The density of states near the Fermi level and volume per atom of 9 crystals of space group P3m1 that contain ruthenium are shown below. They were computed with VASP at the PBE level.

| crystal | DOS within 0.2 eV of the Fermi level (states/eV per atom) | volume per atom (Å³) |
|---|---|---|
| NiRhRu | 1.5 | 13.08 |
| Co3Ir2Ru | 1.1 | 12.85 |
| NiIrRu2 | 1.1 | 13.37 |
| Ir3Ru7 | 0.9 | 13.98 |
| Pd2RuMo3Si3 | 0.5 | 16.77 |
| Pt2RuMo3Si3 | 0.4 | 16.86 |
| Ni2RuMo3Si3 | 0.3 | 15.21 |
| NiPdRuSi6 | 0.3 | 14.93 |
| NiPtRuSi6 | 0.3 | 14.99 |

The table shows a tendency. The higher the density of states near the Fermi level, the smaller the volume per atom, in most cases. Pd2RuMo3Si3 goes against this tendency when set beside NiPdRuSi6. Its density of states near the Fermi level is higher (0.5 states/eV per atom against 0.3 states/eV per atom). Its volume per atom is larger (16.77 Å³ against 14.93 Å³). An additional exception involves Pt2RuMo3Si3 and Ni2RuMo3Si3. Pt2RuMo3Si3 has a higher density of states near the Fermi level, with 0.4 states/eV per atom against 0.3 states/eV per atom for Ni2RuMo3Si3. Its volume per atom of 16.86 Å³ is nevertheless larger than the 15.21 Å³ of Ni2RuMo3Si3. In the series Ni2RuMo3Si3 15.21 Å³, Pd2RuMo3Si3 16.77 Å³, Pt2RuMo3Si3 16.86 Å³, one element moves down its group. The volume per atom rises at each step. Not every crystal listed here is known to be possible to make. Calculations of this kind cannot decide this, and some of the crystals exist only on paper.